### Molybdenum-doped crystals and their calculated substitution energy and distance to the site's neighbours

This table contains the substitution energy and distance to the site's neighbours of 13 molybdenum-doped crystals. All values were obtained from calculations with PBEsol in VASP.

```
crystal    crystal structure                                                               defect  substitution energy (eV)  mean distance to neighbours (Å)
ZrV2             cubic Laves                                           Mo-doped, cell of 24 atoms                      -0.1                            2.975
TaNbP2                    C2                                           Mo-doped, cell of 36 atoms                       0.6                            2.489
HfTiN2                P4/mmm                                           Mo-doped, cell of 32 atoms                       2.9                            2.189
HfTi3C2N2             P4/mmm                                           Mo-doped, cell of 32 atoms                       2.1                            2.204
TiNbC2                  R-3m                                           Mo-doped, cell of 28 atoms                       1.8                            2.187
V                        bcc                                           Mo-doped, cell of 32 atoms                      -0.3                            2.579
TaNbC2                 P-6m2                                           Mo-doped, cell of 36 atoms                       0.1                            2.225
NbC                   I4/mmm  Mo-doped, −0.8% biaxial strain in the (001) plane, cell of 32 atoms                       1.3                            2.202
TaNbO5                Pmc2_1                                           Mo-doped, cell of 28 atoms                       3.6                            1.883
Ba2TaRuO6              Fm-3m                                           Mo-doped, cell of 40 atoms                       2.8                            1.968
HfCo2            cubic Laves                                           Mo-doped, cell of 24 atoms                       0.6                            2.417
InN                 wurtzite                                           Mo-doped, cell of 36 atoms                       0.6                            1.942
LuVS4               I4_1/amd                                           Mo-doped, cell of 36 atoms                       1.4                            2.179
```

The highest substitution energy in the table belongs to Mo-doped TaNbO5, at 3.6 eV, while the lowest is that of Mo-doped V, at -0.3 eV. The distance to the site's neighbours and the substitution energy tend to move in opposite directions: crystals with a larger distance to the site's neighbours mostly show a lower substitution energy. Compared with Mo-doped InN, Mo-doped HfTi3C2N2 has the larger distance to the site's neighbours (2.204 Å against 1.942 Å) and nevertheless the higher substitution energy (2.1 eV against 0.6 eV), contrary to the tendency. Mo-doped HfTiN2 and Mo-doped NbC have nearly the same distance to the site's neighbours (2.189 Å and 2.202 Å), yet their substitution energy differs clearly (2.9 eV against 1.3 eV). The defect energies refer to neutral defects, with atoms exchanged with the pure elements.